# Arsenic vacancies in crystals that contain arsenic: calculated outward shift of the neighbours and maximum shift of a host atom

The outward shift of the neighbours and maximum shift of a host atom of 8 arsenic vacancies in crystals that contain arsenic were calculated with LDA, using VASP, and are collected in the table.

```
crystal     crystal structure                                                                defect  mean outward shift of neighbours (Å)  max. shift of a host atom (Å)
Al2GaSbAs2               P3m1                  As vacancy (next to 1 Al and 3 Ga), cell of 23 atoms                                 -0.46                           1.29
In6SbAs3N2               P3m1                            As vacancy (site 3 of 3), cell of 35 atoms                                 -0.45                           0.66
AlAs                 wurtzite                                          As vacancy, cell of 35 atoms                                 -0.27                           0.50
Al2AsP                   P3m1                            As vacancy (site 2 of 3), cell of 47 atoms                                 -0.23                           0.36
Ga3Sb2As                 P3m1  As vacancy, +3% biaxial strain in the (0001) plane, cell of 23 atoms                                 -0.15                           0.82
ZrAs2                    Pnma                            As vacancy (8-fold site), cell of 23 atoms                                 -0.07                           0.20
EuCuAs               P6_3/mmc                                          As vacancy, cell of 23 atoms                                 -0.01                           0.03
AlIn2AsP2               P-3m1                                          As vacancy, cell of 23 atoms                                  0.05                           0.07
```

Across the table, outward shift of the neighbours and maximum shift of a host atom tend to run in opposite directions: crystals with a larger outward shift of the neighbours mostly have a smaller maximum shift of a host atom. The As vacancy in Ga3Sb2As and the As vacancy in AlAs depart from this tendency. The As vacancy in Ga3Sb2As has the larger outward shift of the neighbours (-0.15 Å against -0.27 Å), yet its maximum shift of a host atom (0.82 Å) is larger than that of the As vacancy in AlAs (0.50 Å). The outward shift of the neighbours ranges from -0.46 Å for the As vacancy in Al2GaSbAs2 to 0.05 Å for the As vacancy in AlIn2AsP2. The 3 crystals that contain antimony have a mean outward shift of the neighbours of -0.35 Å, the others one of -0.11 Å.